**Table of effective hole mass and effective electron mass for crystals that contain tellurium**

The table below gives the effective hole mass and effective electron mass of 7 crystals that contain tellurium, as calculated with rev-vdW-DF2 in Quantum ESPRESSO. The mean atomic mass is not a result of the calculations. It follows directly from the chemical formula.

| crystal | structure | hole mass (mₑ) | mean atomic mass (u) | electron mass (mₑ) |
|---|---|---|---|---|
| WMo3Te5Se3 | P3m1 | 1.037 | 112 | 0.7 |
| CdPTe3 | R-3 | 0.369 | 105 | 0.2 |
| Ge3SnTeSe2S | Pm | 0.378 | 82 | 0.3 |
| CdMoTeO6 | P-42_1m | 1.801 | 48 | 1.6 |
| Sn8Te5S3 | Cm | 0.310 | 105 | 0.2 |
| Sc2TeSe2 | R3m | 0.410 | 75 | 0.5 |
| WMoTe2Se2 | Cm | 1.402 | 115 | 0.5 |

A mean effective electron mass of 0.9 mₑ is found for the 3 crystals that contain molybdenum, and one of 0.3 mₑ for all other crystals in the table. Taken as a whole, the table shows a larger effective hole mass for crystals whose effective electron mass is larger. Compare WMo3Te5Se3 and WMoTe2Se2: the effective electron mass is larger for WMo3Te5Se3 (0.7 mₑ against 0.5 mₑ), whereas the effective hole mass of WMo3Te5Se3 is smaller (1.037 mₑ against 1.402 mₑ). This does not follow the tendency.

Some of these crystals exist only on paper, and calculations of this type do not indicate whether all of them can be produced.